Calculated band gap and maximum zone-centre phonon frequency without LO shift for 16 crystals of three elements are tabulated here. Method: PBEsol+U, program: VASP.

| crystal | band gap (eV) | max. phonon at Γ, no LO shift (cm⁻¹) |
|---|---|---|
| CaMoN2 (P6_3/mmc) | 0.000 | 753.12 |
| VCu3Te4 (P-43m) | 0.673 | 295.10 |
| MoPbO3 (cubic perovskite) | 0.000 | 606.88 |
| CaMoO3 (cubic perovskite) | 0.000 | 702.35 |
| LaCuO2 (R-3m) | 3.106 | 637.52 |
| TiSnO4 (I-4m2) | 2.862 | 745.55 |
| NbFeSb (half-Heusler) | 0.533 | 266.27 |
| FeAsI (Pmn2_1) | 0.624 | 292.68 |
| WMoO6 (Fm-3m) | 0.332 | 1024.09 |
| HgSO4 (F-43m) | 1.738 | 1087.96 |
| ZnSiN2 (P3m1) | 1.131 | 991.45 |
| SrMoO3 (cubic perovskite) | 0.000 | 655.17 |
| PbTiO3 (P4mm) | 1.910 | 563.78 |
| FeSbI (Pmn2_1) | 0.265 | 266.35 |
| ZnCdO2 (P4/mmm) | 0.000 | 514.85 |
| FePI (Pmn2_1) | 0.689 | 373.76 |

The maximum zone-centre phonon frequency without LO shift is highest for HgSO4 and lowest for NbFeSb, at 1087.96 cm⁻¹ and 266.27 cm⁻¹. Across these entries the band gap and the maximum zone-centre phonon frequency without LO shift vary without a clear pattern between them. Replacing one element by the next one down its group lowers the maximum zone-centre phonon frequency without LO shift at every step: FePI 373.76 cm⁻¹, FeAsI 292.68 cm⁻¹, FeSbI 266.35 cm⁻¹.